Calculated values of Young's modulus and elastic constant C12 are given for 9 crystals that contain hafnium. All calculations were carried out in SevenNet at the SevenNet-l3i5 level.

| crystal | structure | Young's modulus (GPa) | C12 (GPa) |
|---|---|---|---|
| Ba3HfSn2O9 | P-3m1 | 228.8 | 85.3 |
| HfGeO3 | cubic perovskite | 177.7 | 87.6 |
| Sr2HfTiO6 | P4mm | 200.4 | 103.1 |
| Hf7NbC4 | R3m | 142.6 | 103.7 |
| Ba2HfCrO6 | P4/mmm | 204.6 | 112.3 |
| Hf2CuPt | P4/mmm | 87.8 | 135.0 |
| HfVNi2 | P4/mmm | 73.6 | 162.5 |
| HfTa3C2N2 | P3m1 | 252.9 | 171.1 |
| Zr2HfCN2 | I4mm | 340.6 | 192.8 |

The Young's modulus and the elastic constant C12 appear to be unrelated for the crystals listed here. The highest elastic constant C12 in the table is found for Zr2HfCN2 (192.8 GPa), the lowest for Ba3HfSn2O9 (85.3 GPa). The 4 crystals that contain oxygen have a mean elastic constant C12 of 97.1 GPa, the remaining ones a mean of 153.0 GPa.